In this example, MACE and MACE-MPA-0+D3(BJ) were used to calculate the Young's modulus, bulk modulus and formation energy for 10 crystals of three elements, and the results are collected in the table below.

<table>
<tr><th>crystal</th><th>Young's modulus (GPa)</th><th>bulk modulus (GPa)</th><th>formation energy (eV/atom)</th></tr>
<tr><td>Lu2SO2 (Ima2)</td><td>146.5</td><td>131.4</td><td>−3.256</td></tr>
<tr><td>Ga2CdO4 (spinel)</td><td>143.3</td><td>158.0</td><td>−1.860</td></tr>
<tr><td>GaAlP2 (Pmn2_1)</td><td>108.9</td><td>92.5</td><td>−0.486</td></tr>
<tr><td>La2SeO6 (C2/c)</td><td>108.2</td><td>116.2</td><td>−2.641</td></tr>
<tr><td>Zn2TeSe (P3m1)</td><td>54.0</td><td>54.4</td><td>−0.510</td></tr>
<tr><td>In2SeS (Pmn2_1)</td><td>47.3</td><td>41.4</td><td>−0.555</td></tr>
<tr><td>Sn3Se4S2 (P3m1)</td><td>45.9</td><td>31.0</td><td>−0.449</td></tr>
<tr><td>GeSn3Se8 (P2/m)</td><td>38.5</td><td>26.5</td><td>−0.351</td></tr>
<tr><td>Sb2Se2S (Pnma)</td><td>32.3</td><td>25.7</td><td>−0.313</td></tr>
<tr><td>RbNiCl3 (P6_3/mmc)</td><td>26.0</td><td>21.8</td><td>−1.378</td></tr>
</table>

Looking down the column, Lu2SO2 has the highest Young's modulus in the table (146.5 GPa), while RbNiCl3 has the lowest (26.0 GPa). Next, compare Young's modulus and bulk modulus. In this table, a higher Young's modulus usually goes along with a higher bulk modulus. Looking closely, Lu2SO2 and Ga2CdO4 do not fit the pattern. The Young's modulus is 146.5 GPa for Lu2SO2 and 143.3 GPa for Ga2CdO4, while the bulk modulus is 131.4 GPa for Lu2SO2 and 158.0 GPa for Ga2CdO4, so the bulk modulus of Lu2SO2 is lower. Of the crystals listed, 3 contain oxygen. Their mean Young's modulus is 132.7 GPa, while the others have a mean of 50.4 GPa.